Crystals of two elements, with calculated Fermi velocities

This entry gives Fermi velocities for 10 crystals of two elements. The values come from RPBE calculations in PySCF 2.15.1. Structures were relaxed with PBEsol before these calculations. The mean atomic mass is not a calculated result. It follows from the formula.

```
crystal    structure  mean atomic mass (u)  mean Fermi velocity (×10⁵ m/s)
TiN        rock salt                 30.94                             7.2
TiFe       CsCl type                 51.86                             4.9
ZrN        rock salt                 52.62                            10.4
SnC        NiAs type                 65.36                             6.0
LaO        rock salt                 77.45                             8.5
TaC      zinc blende                 96.48                             7.1
AgRu         WC type                104.47                             3.5
AuSn       NiAs type                157.84                            11.5
BiSb       rock salt                165.37                             7.3
BiSb        wurtzite                165.37                             3.7
```

For Fermi velocity, the top value is 11.5 ×10⁵ m/s, for AuSn. The bottom value is 3.5 ×10⁵ m/s, for AgRu. The Fermi velocity does not follow the mean atomic mass in any clear way in these data. Compare TiFe with ZrN. Mean atomic mass: 51.86 u and 52.62 u, nearly the same. Fermi velocity: 4.9 ×10⁵ m/s and 10.4 ×10⁵ m/s, clearly different.